# Substitution energy and distance to the site's neighbours for barium-doped crystals

We calculated substitution energy and distance to the site's neighbours for 11 barium-doped crystals. The method was HSE06. The program was the unnamed code. The results are listed below.

```
crystal   crystal structure                      defect  substitution energy (eV)  mean distance to neighbours (Å)
SrTiO3               I4/mcm  Ba-doped, cell of 40 atoms                     11.67                            2.324
TiN               rock salt  Ba-doped, cell of 54 atoms                      9.13                            2.396
MgO2                   Pa-3  Ba-doped, cell of 48 atoms                      1.89                            2.530
ZrO2               P4_2/nmc  Ba-doped, cell of 48 atoms                      7.00                            2.569
SrSiO3     cubic perovskite  Ba-doped, cell of 40 atoms                      1.45                            2.634
CaWO4                I4_1/a  Ba-doped, cell of 24 atoms                      0.48                            2.660
Hf3N4                 I-43d  Ba-doped, cell of 28 atoms                      6.42                            2.665
KNbO3                  Amm2  Ba-doped, cell of 30 atoms                     −1.81                            2.808
CaAl2Ni3             P6/mmm  Ba-doped, cell of 36 atoms                      1.09                            3.253
Na2Ge3P3               C2/m  Ba-doped, cell of 32 atoms                     −0.28                            3.475
SrGa2Te4               Cccm  Ba-doped, cell of 28 atoms                     −0.41                            3.584
```

A larger distance to the site's neighbours tends to go with a lower substitution energy. Ba-doped Hf3N4 and Ba-doped SrSiO3 run against this tendency. The distance to the site's neighbours of Ba-doped Hf3N4 is larger, at 2.665 Å against 2.634 Å. Yet its substitution energy is higher, at 6.42 eV against 1.45 eV. Ba-doped CaWO4 and Ba-doped Hf3N4 share almost the same distance to the site's neighbours: 2.660 Å against 2.665 Å. Their substitution energy differs clearly: 0.48 eV against 6.42 eV. The defects here are neutral. Atoms are exchanged with the pure elements in computing their energies.